### Formation energy, volume per atom, net spin moment per atom and density of states near the Fermi level of crystals that contain copper

The table below gives the formation energy, volume per atom, net spin moment per atom and density of states near the Fermi level of 10 crystals that contain copper, calculated with PBE in the unnamed code.

| crystal | structure | formation energy (eV/atom) | volume per atom (Å³) | net moment per atom (μB) | DOS within 0.2 eV of the Fermi level (states/eV per atom) |
|---|---|---|---|---|---|
| Be3CuO4 | Amm2 | -2.03 | 8.46 | 0.124 | 0.31 |
| Ni2Cu5 | R-3m | 0.01 | 11.58 | 0.067 | 0.58 |
| CrAlCuSb | P2_1 | 0.16 | 15.93 | 0.426 | 0.55 |
| Co2CuPd | P4mm | 0.05 | 12.40 | 0.911 | 0.89 |
| Co2Cu3 | R-3m | 0.12 | 11.54 | 0.635 | 0.86 |
| Co3Cu5 | P-6m2 | 0.42 | 12.61 | 0.622 | 1.13 |
| Fe3CoCuPd | Amm2 | 0.04 | 12.37 | 1.666 | 0.70 |
| GdCuAs2 | P4/nmm | -0.84 | 19.26 | 1.732 | 0.27 |
| Co9Cu | Amm2 | 0.04 | 10.95 | 1.456 | 0.79 |
| Co2CuGe2 | Pmma | -0.17 | 12.97 | 0.108 | 0.58 |

The formation energy ranges from -2.03 eV/atom for Be3CuO4 to 0.42 eV/atom for Co3Cu5. In most cases, a crystal whose formation energy is higher also has a higher density of states near the Fermi level.

The trend does not hold for CrAlCuSb and Co9Cu. Although CrAlCuSb has a higher formation energy (0.16 eV/atom versus 0.04 eV/atom), its density of states near the Fermi level is lower, at 0.55 states/eV per atom compared with 0.79 states/eV per atom. On average, the formation energy is 0.08 eV/atom for the 6 crystals that contain cobalt, and -0.67 eV/atom for the rest.